Calculated maximum atomic spin moment, distance to the site's neighbours and substitution energy of selenium-doped crystals

Listed here are 7 selenium-doped crystals with their maximum atomic spin moment, distance to the site's neighbours and substitution energy. I obtained every value from r2SCAN+D3(BJ) calculations run in the unnamed code.

\begin{tabular}{lrrrrr}
\hline
crystal & crystal structure & defect & max. spin moment of an atom (μB) & mean distance to neighbours (Å) & substitution energy (eV) \\
\hline
ZnGa2O4 & spinel & Se-doped, cell of 28 atoms & 0.35 & 2.19 & 6.9 \\
AgBC4N4 & P-43m & Se-doped, cell of 40 atoms & 0.41 & 1.69 & 2.9 \\
ZrI2Cl2 & P2/c & Se-doped, cell of 30 atoms & 0.43 & 2.67 & 2.5 \\
SbI3Cl8 & P-1 & Se-doped, cell of 36 atoms & 0.42 & 2.45 & 1.4 \\
CaCl2 & R-3m & Se-doped, cell of 48 atoms & 0.63 & 3.02 & 3.7 \\
BeCl2 & Ibam & Se-doped, cell of 30 atoms & 0.38 & 2.21 & 2.9 \\
Zn2PN3 & Cmc2\_1 & Se-doped, cell of 36 atoms & 0.12 & 2.31 & 4.1 \\
\hline
\end{tabular}

As a rule, a larger distance to the site's neighbours goes with a larger maximum atomic spin moment in this table, with some exceptions. The tendency does not hold for Se-doped Zn2PN3 and Se-doped AgBC4N4. Although Se-doped Zn2PN3 has the larger distance to the site's neighbours, 2.31 Å compared with 1.69 Å, its maximum atomic spin moment of 0.12 μB is smaller than the 0.41 μB of Se-doped AgBC4N4. At the top end of distance to the site's neighbours is Se-doped CaCl2 with 3.02 Å. At the bottom end is Se-doped AgBC4N4 with 1.69 Å. Averaged over the 4 crystals that contain chlorine, the distance to the site's neighbours is 2.59 Å. For the rest it is 2.06 Å.

The energies below are for neutral defects, taking the pure elements as the source and sink of the exchanged atoms.